The net spin moments per atom of 11 crystals of four elements were calculated with HSE03, using the unnamed plane-wave code, and are collected in the table. The geometries used here come from relaxations with PBE. The mean atomic mass column is obtained from the formula, not from the calculations.

| crystal | structure | mean atomic mass (u) | net moment per atom (μB) |
|---|---|---|---|
| CaMnBiAs | I4/mmm | 95 | 0.000 |
| Hf2TiNbO8 | C2/m | 52 | 0.083 |
| Sc2AlRuO6 | I4/m | 31 | 0.100 |
| La2AlRuO6 | I4/m | 50 | 0.100 |
| LiLaVO4 | P4/nmm | 37 | 0.143 |
| Sr2RuSnO6 | I4/m | 49 | 0.200 |
| Sr2HfRuO6 | C2/m | 55 | 0.200 |
| TiNbMo2O8 | C2/m | 38 | 0.391 |
| Na2MgMn3O8 | R-3m | 26 | 0.643 |
| Na2FeCoF6 | C2/m | 27 | 0.700 |
| AlCo4SiO8 | F-43m | 30 | 0.929 |

On the whole, the net spin moment per atom is smaller where the mean atomic mass is higher. Sr2RuSnO6 and Sc2AlRuO6 go against this: Sr2RuSnO6 has the higher mean atomic mass (49 u against 31 u), yet its net spin moment per atom is larger (0.200 μB against 0.100 μB). The largest net spin moment per atom belongs to AlCo4SiO8 (0.929 μB) and the smallest to CaMnBiAs (0.000 μB).